### Band gaps for a set of crystals of space group R-3

The band gaps given here for 10 crystals of space group R-3 are calculated values (LDA, Quantum ESPRESSO 7.5). Structural relaxation was carried out beforehand with PBEsol. The mean atomic mass is not a calculated result but follows directly from the chemical formula.

| crystal | mean atomic mass (u) | band gap (eV) |
|---|---|---|
| NiMo6S8 | 59.39 | 0.000 |
| MgTiO3 | 24.03 | 3.567 |
| NiF3 | 28.92 | 0.214 |
| TiNiO3 | 30.91 | 0.000 |
| LiPtF6 | 39.50 | 0.000 |
| MgAg2C2O6 | 32.73 | 1.262 |
| Al2O3 | 20.39 | 5.818 |
| TiCrO3 | 29.57 | 0.000 |
| Li2MgC2O6 | 14.38 | 4.400 |
| Li8PtO6 | 23.11 | 2.169 |

Averaged over the 7 crystals that contain oxygen, the band gap is 2.459 eV, while the other crystals give a mean of 0.071 eV. For most pairs of crystals in the table, the one with the higher mean atomic mass has the smaller band gap. An exception is MgAg2C2O6: its mean atomic mass is higher than that of TiCrO3 (32.73 u against 29.57 u), yet its band gap is larger (1.262 eV against 0.000 eV).